Crystals that contain lead: volume per atom, band gap, effective hole mass and effective electron mass

This table covers 12 crystals that contain lead. It shows volume per atom, band gap, effective hole mass and effective electron mass. These were computed with PBEsol, using GPAW 26.7.0.

| crystal | structure | volume per atom (Å³) | band gap (eV) | hole mass (mₑ) | electron mass (mₑ) |
|---|---|---|---|---|---|
| GePb2Te3 | P3m1 | 30.69 | 0.38 | 0.154 | 0.127 |
| HgPbSe2 | P3m1 | 33.32 | 0.39 | 0.509 | 0.135 |
| PbTe | zinc blende | 46.50 | 0.41 | 0.412 | 0.472 |
| CdPbS2 | R-3m | 22.44 | 0.70 | 0.475 | 0.227 |
| Cs2SnPbBrCl5 | P4/mmm | 35.23 | 0.80 | 0.095 | 0.151 |
| TlPbBr3 | I4/mcm | 36.50 | 1.72 | 0.227 | 0.209 |
| Si9GePb2C12 | P3m1 | 11.56 | 1.76 | 0.640 | 0.693 |
| SiPb6O8 | F-43m | 19.67 | 2.09 | 2.030 | 0.433 |
| CaSnPbCl6 | P312 | 29.11 | 2.78 | 0.847 | 0.606 |
| Pb2SeSO6 | Pm | 15.02 | 2.87 | 1.884 | 0.566 |
| GePbB2O6 | R-3 | 11.03 | 3.60 | 1.620 | 0.563 |
| Sr3PbF8 | Pm-3m | 16.22 | 5.09 | 2.503 | 1.049 |

The largest effective electron mass in the table belongs to Sr3PbF8. The smallest belongs to GePb2Te3. Crystals with a larger effective electron mass mostly have a larger band gap as well. PbTe and TlPbBr3 are one exception. The effective electron mass of PbTe is larger (0.472 mₑ against 0.209 mₑ). But its band gap is smaller (0.41 eV against 1.72 eV). Si9GePb2C12 versus GePbB2O6 is likewise an exception. Effective electron mass: 0.693 mₑ for Si9GePb2C12, 0.563 mₑ for GePbB2O6. So Si9GePb2C12 has the larger effective electron mass. Band gap: 1.76 eV for Si9GePb2C12, 3.60 eV for GePbB2O6. So its band gap is smaller.